Density of states near the Fermi level and mean nearest-neighbour distance for a set of crystals of space group R-3m

We calculated the density of states near the Fermi level and mean nearest-neighbour distance for 12 crystals of space group R-3m and collected the results in the table below. The method was RPBE, and the program was SIESTA.

```
crystal    DOS within 0.2 eV of the Fermi level (states/eV per atom)  mean nearest-neighbour distance (Å)
Zr2CN                                                            0.3                                 2.34
Zr5CN4                                                           0.3                                 2.31
RuMo                                                             1.1                                 2.77
Ru3Mo2                                                           1.3                                 2.75
Ru3W2                                                            1.2                                 2.76
MnCoO2                                                           0.9                                 2.19
RhRu                                                             1.1                                 2.71
Hf2Ti2C3N                                                        0.1                                 2.24
Ti2SiC                                                           0.5                                 2.29
Si4C                                                             0.1                                 2.11
Nb2Ru3                                                           1.2                                 2.77
CuAg2O2                                                          0.8                                 2.25
```

As a rule, a higher density of states near the Fermi level went along with a larger mean nearest-neighbour distance in this table. The rule was a tendency, and it had exceptions. The trend breaks for MnCoO2 and Zr2CN. Although the density of states near the Fermi level of MnCoO2 is higher (0.9 states/eV per atom, compared with 0.3 states/eV per atom for Zr2CN), the mean nearest-neighbour distance of MnCoO2 is smaller (2.19 Å, compared with 2.34 Å). Likewise, Ru3Mo2 had a higher density of states near the Fermi level than RuMo (1.3 states/eV per atom versus 1.1 states/eV per atom). Its mean nearest-neighbour distance, however, was smaller: we obtained 2.75 Å for Ru3Mo2 and 2.77 Å for RuMo.